Elastic constant C11, transverse speed of sound, longitudinal speed of sound and estimated Vickers hardness for a set of crystals that contain arsenic

We calculated elastic constant C11, transverse speed of sound, longitudinal speed of sound and estimated Vickers hardness for 11 crystals that contain arsenic with LDA. CP2K was used for all runs. The results are listed below.

```
crystal    structure  C11 (GPa)  transverse speed of sound (km/s)  longitudinal speed of sound (km/s)  estimated Vickers hardness (GPa)
B3SbAsP         P3m1     308.04                             4.872                                7.62                             18.46
Al2AsP          P3m1     146.67                             3.759                                6.68                              6.70
AlAs        wurtzite     135.82                             3.310                                5.85                              6.27
Ga2AsP          P3m1     154.66                             3.209                                5.51                              7.57
AlGa2As3        P3m1     142.02                             3.036                                5.24                              6.77
Ga3SbAs2       I-4m2     126.23                             2.694                                4.64                              6.07
In2AsP         I-42d      91.29                             2.398                                4.45                              4.61
GaIn3As4       P-43m      89.14                             2.309                                4.26                              4.55
In4Sb2AsP        I-4      77.88                             2.143                                3.98                              3.91
In4SbAs3       P-43m      78.37                             2.122                                3.96                              3.91
In3SbAs2       I-4m2      93.97                             2.106                                3.92                              3.85
```

A higher estimated Vickers hardness tends to go with a higher transverse speed of sound. This is a tendency, not a strict rule. The tendency does not hold for Ga2AsP and Al2AsP. Here Ga2AsP has the higher estimated Vickers hardness, 7.57 GPa against 6.70 GPa, but a lower transverse speed of sound, 3.209 km/s against 3.759 km/s.

B3SbAsP has the highest estimated Vickers hardness in the table, at 18.46 GPa. In3SbAs2 has the lowest, at 3.85 GPa. Of the crystals listed, 5 contain indium. Their mean estimated Vickers hardness is 4.17 GPa, against 8.64 GPa for the others.